Density of states near the Fermi level and work function of films that contain nitrogen

For 6 films that contain nitrogen we calculated density of states near the Fermi level and work function with rVV10, using Quantum ESPRESSO 7.5, and collected the results in the table. The geometries were taken from an earlier relaxation with PBEsol.

\begin{tabular}{lrrrr}
\hline
crystal & crystal structure & film & DOS within 0.2 eV of the Fermi level (states/eV per atom) & work function (eV) \\
\hline
Mo2N(10-11) & R-3m & 12.3 Å & 0.635 & 4.303 \\
Hf2NbN3(001) & Immm & 19.0 Å & 0.417 & 3.991 \\
ZrHfN2(110) & P4/mmm & 6.8 Å & 0.391 & 2.809 \\
ZrHfTiN3(010) & Imm2 & 8.9 Å & 0.492 & 2.747 \\
HfN(001) & rock salt & 13.5 Å & 0.303 & 2.719 \\
ZrN(001) & rock salt & 13.7 Å & 0.311 & 2.587 \\
\hline
\end{tabular}

No crystal here exceeds the density of states near the Fermi level of Mo2N(10-11), which is 0.635 states/eV per atom, and none falls below that of HfN(001), which is 0.303 states/eV per atom. The work function and the density of states near the Fermi level tend to rise together: a larger work function usually comes with a higher density of states near the Fermi level. An exception appears with Hf2NbN3(001) (work function 3.991 eV, density of states near the Fermi level 0.417 states/eV per atom) and ZrHfTiN3(010) (work function 2.747 eV, density of states near the Fermi level 0.492 states/eV per atom): the crystal with the larger work function, Hf2NbN3(001), has the lower density of states near the Fermi level. ZrHfTiN3(010) and HfN(001) have nearly the same work function (2.747 eV and 2.719 eV) but clearly different densities of states near the Fermi level: 0.492 states/eV per atom and 0.303 states/eV per atom.